Films that contain zirconium: minimum direct gap and electron affinity

The following table gives calculated values of minimum direct gap and electron affinity for 7 films that contain zirconium. All values were obtained with LDA in SIESTA. The structures used here are those obtained from a previous relaxation with PBEsol.

| crystal | crystal structure | film | minimum direct gap (eV) | electron affinity (eV) |
|---|---|---|---|---|
| ZrTiO4(001) | P2/c | 5.1 Å | 2.55 | 3.40 |
| Zr3S2O4(100) | – | 8 Å, S at the surface | 1.67 | 5.32 |
| Li2ZrF6(10-10) | P-31m | 17.2 Å | 6.66 | 2.25 |
| ZrHfO4(110) | I4_1/a | 3.6 Å | 3.67 | 2.78 |
| ZrZnO3(11-20) | R3c | 5.3 Å | 3.13 | 3.64 |
| ZrO2(010) | Pca2_1 | 15.2 Å | 3.37 | 3.87 |
| Sr2ZrHfO6(100) | I4/m | 11.5 Å | 3.78 | 2.22 |

At the extremes of the table are Zr3S2O4(100), whose electron affinity of 5.32 eV is the largest electron affinity listed, and Sr2ZrHfO6(100), whose electron affinity of 2.22 eV is the smallest electron affinity. A larger electron affinity is, for the most part, accompanied by a smaller minimum direct gap. ZrO2(010) departs from this trend. Its electron affinity is larger than that of ZrTiO4(001) (3.87 eV against 3.40 eV), yet its minimum direct gap is larger (3.37 eV against 2.55 eV). Although the electron affinity of Li2ZrF6(10-10) (2.25 eV) is close to that of Sr2ZrHfO6(100) (2.22 eV), their minimum direct gap differs markedly: 6.66 eV against 3.78 eV.